For 12 crystals of space group C2 that contain nitrogen, volume per atom, minimum direct gap, formation energy and effective electron mass were calculated with PBEsol, using VASP. The results are tabulated below.

```
crystal	volume per atom (Å³)	minimum direct gap (eV)	formation energy (eV/atom)	electron mass (mₑ)
Y2ScIn3N6	12.950	1.374	-0.880	0.17
HfSi2Ge3N8	11.103	1.850	-0.694	0.35
Al2B3N5	7.536	3.670	-1.197	0.40
YAlN2	13.665	2.137	-1.415	0.66
NaLi2AgH8N4	9.598	2.759	-0.369	0.56
ScAl2In3N6	11.016	2.038	-0.602	0.20
ScIn3Bi2N6	13.762	0.506	0.030	0.30
Si2Ge3PbN8	11.558	1.437	-0.245	0.25
Sc4N3F3	12.670	2.121	-2.550	1.84
Si2Ge3SnN8	11.272	2.052	-0.415	0.28
ZrSi2Ge3N8	11.204	1.753	-0.667	0.35
YSc2In3N6	12.433	1.661	-0.898	0.20
```

As a rule, the minimum direct gap is larger in crystals whose effective electron mass is larger. ScIn3Bi2N6 and ScAl2In3N6 go against this tendency. ScIn3Bi2N6 has the larger effective electron mass (0.30 mₑ against 0.20 mₑ), yet its minimum direct gap is smaller: 0.506 eV against 2.038 eV. The same break in the trend shows for Sc4N3F3 and Al2B3N5. The effective electron mass of Sc4N3F3 is larger, 1.84 mₑ against 0.40 mₑ, while its minimum direct gap (2.121 eV) is smaller than that of Al2B3N5 (3.670 eV). Effective electron mass is largest for Sc4N3F3, at 1.84 mₑ, and smallest for Y2ScIn3N6, at 0.17 mₑ.